## The work function, density of states near the Fermi level and surface energy of films with (010) faces that contain nitrogen

For 13 films with (010) faces that contain nitrogen I calculated the work function, density of states near the Fermi level and surface energy with r2SCAN, using the unnamed code, and the following table sets out the results.

```
crystal         crystal structure    film  work function (eV)  DOS within 0.2 eV of the Fermi level (states/eV per atom)  surface energy (J/m²)
Zr3TiN2(010)                 Amm2   3.8 Å                 3.5                                                       0.86                  2.290
ZrTi7N4(010)                 Amm2   7.0 Å                 3.6                                                       0.73                  2.424
BaN2(010)                    C2/c   4.4 Å                 1.5                                                       0.55                  0.730
ZrHfN2(010)                  C2/m   6.4 Å                 3.9                                                       0.51                  2.559
TaNb2N3(010)                 Amm2   8.9 Å                 4.3                                                       0.49                  3.291
Ta3CN2(010)                    Cm   7.4 Å                 4.6                                                       0.46                  3.123
HfTiNbN3(010)                Imm2   4.4 Å                 2.6                                                       0.46                  1.498
ZrHf2TiN4(010)               C2/m   4.7 Å                 3.3                                                       0.46                  2.968
TiNbCN(010)                  C2/m   4.6 Å                 3.7                                                       0.42                  3.204
Ti2CN(010)                   C2/m   7.5 Å                 3.5                                                       0.35                  3.402
Ba6NO3F2(010)                C2/m   5.9 Å                 2.2                                                       0.34                  0.497
ZrHfNbN3(010)                Imm2   6.8 Å                 2.2                                                       0.33                  1.602
Ta2WCN2(010)                 Amm2  13.2 Å                 4.3                                                       0.32                  3.578
```

Broadly, I see work function and surface energy rising and falling together here, in the sense that a larger work function tends to come with a higher surface energy. Compare ZrHfN2(010) and Ti2CN(010). The work function is 3.9 eV for ZrHfN2(010) and 3.5 eV for Ti2CN(010), the surface energy 2.559 J/m² and 3.402 J/m². Here the crystal with the larger work function has the lower surface energy, contrary to the trend.

Splitting the table into the 3 crystals that contain tantalum and the rest, I find mean values of work function of 4.4 eV and 3.0 eV. At one end of the range in work function stands Ta3CN2(010) with 4.6 eV, at the other BaN2(010) with 1.5 eV.